Minimum direct gap, density and volume per atom across crystals of space group Pm

The numbers below are calculated, not measured. They give minimum direct gap, density and volume per atom for 8 crystals of space group Pm, from PBE+D3(BJ) runs in VASP.

| crystal | minimum direct gap (eV) | density (g/cm³) | volume per atom (Å³) |
|---|---|---|---|
| Li2H2SeO | 2.6 | 2.603 | 11.789 |
| Al3InAs4 | 1.2 | 4.273 | 24.065 |
| GaInS2 | 1.0 | 4.364 | 23.655 |
| In8Te2Se5S | 0.3 | 5.405 | 30.736 |
| Ir2Br3Cl3 | 1.2 | 5.780 | 26.234 |
| Mo4Te5S3 | 0.9 | 7.148 | 21.644 |
| TaReS4 | 1.4 | 7.786 | 17.608 |
| W4Se5S3 | 1.2 | 8.971 | 18.918 |

There is a rough inverse trend. A larger volume per atom mostly comes with a smaller minimum direct gap. The trend breaks for Ir2Br3Cl3 and Mo4Te5S3. Their volumes per atom are 26.234 Å³ and 21.644 Å³, their minimum direct gaps 1.2 eV and 0.9 eV. So Ir2Br3Cl3 has the larger volume per atom but a larger minimum direct gap.

The volume per atom ranges from 11.789 Å³ for Li2H2SeO to 30.736 Å³ for In8Te2Se5S. Of these crystals, 3 contain indium. Their mean volume per atom is 26.152 Å³, against 19.239 Å³ for the rest.